Results for crystals that contain indium: band gap, maximum zone-centre phonon frequency without LO shift and formation energy

The following table covers 9 crystals that contain indium. It shows their calculated band gap, maximum zone-centre phonon frequency without LO shift and formation energy, obtained with PBEsol in the unnamed plane-wave code.

```
crystal     structure  band gap (eV)  max. phonon at Γ, no LO shift (cm⁻¹)  formation energy (eV/atom)
NaIn2TlC2       P-6m2            0.0                                513.86                       0.854
InCu2Au         P-3m1            0.0                                215.99                       0.128
InNiCu           I4mm            0.0                                204.23                      -0.014
InAuPdGe         P3m1            0.0                                169.70                      -0.258
AlGa2InAs4       Amm2            0.3                                348.23                      -0.295
InAlN2           C2/m            1.5                                683.05                      -0.386
InI3O9           P6_3            3.2                                811.35                      -0.681
In2O3            Pbcn            0.9                                597.57                      -1.610
ScAl2InO6       I-42m            1.7                                875.55                      -2.670
```

Most crystals with a larger band gap also have a higher maximum zone-centre phonon frequency without LO shift. This is a tendency, not a strict rule. The tendency does not hold everywhere. Take AlGa2InAs4 and NaIn2TlC2. The band gap of AlGa2InAs4 is 0.3 eV and that of NaIn2TlC2 is 0.0 eV, so AlGa2InAs4 has the larger band gap. Even so, the maximum zone-centre phonon frequency without LO shift of AlGa2InAs4 is lower than that of NaIn2TlC2, 348.23 cm⁻¹ compared with 513.86 cm⁻¹. Of the crystals in the table, 3 contain oxygen. These have a mean band gap of 1.9 eV. The other crystals have a mean of 0.3 eV.

With PBEsol, calculated band gaps tend to come out smaller than the measured values.